Values of formation energy and maximum zone-centre phonon frequency without LO shift for 10 crystals of space group Amm2 that contain oxygen. They were calculated in MACE with MACE-MPA-0. The mean atomic mass is not a calculated result. It follows from the formula.

| crystal | formation energy (eV/atom) | max. phonon at Γ, no LO shift (cm⁻¹) | mean atomic mass (u) |
|---|---|---|---|
| SrSc4PbO8 | -3.1769 | 600.22 | 43 |
| KLaZr2O6 | -3.3042 | 752.98 | 46 |
| Li8TiSnO8 | -2.2431 | 702.21 | 19 |
| BaSrCu2O4 | -1.7964 | 556.64 | 52 |
| Ba3SrHf2O8 | -3.2970 | 757.65 | 70 |
| KLaTi2O6 | -3.2019 | 739.51 | 37 |
| KLaHf2O6 | -3.4544 | 762.75 | 63 |
| BaCaHf2O6 | -3.4804 | 784.78 | 63 |
| Ba3HfTi2O9 | -3.3170 | 766.32 | 55 |
| Na12CuAgHg2O8 | -1.1061 | 589.34 | 41 |

- The maximum zone-centre phonon frequency without LO shift of BaCaHf2O6 is 784.78 cm⁻¹, the highest here. The maximum zone-centre phonon frequency without LO shift of BaSrCu2O4 is 556.64 cm⁻¹, the lowest here.
- A higher maximum zone-centre phonon frequency without LO shift mostly goes with a lower formation energy in this table.
- Li8TiSnO8 goes against this: its maximum zone-centre phonon frequency without LO shift is higher than that of SrSc4PbO8 (702.21 cm⁻¹ against 600.22 cm⁻¹), yet its formation energy is higher (-2.2431 eV/atom against -3.1769 eV/atom).
- Split the table by whether the crystals contain hafnium. The 4 that do have a mean maximum zone-centre phonon frequency without LO shift of 767.88 cm⁻¹. The others average 656.82 cm⁻¹.
- The series KLaTi2O6 739.51 cm⁻¹, KLaZr2O6 752.98 cm⁻¹, KLaHf2O6 762.75 cm⁻¹ replaces one element by the next one down its group. The maximum zone-centre phonon frequency without LO shift increases every time.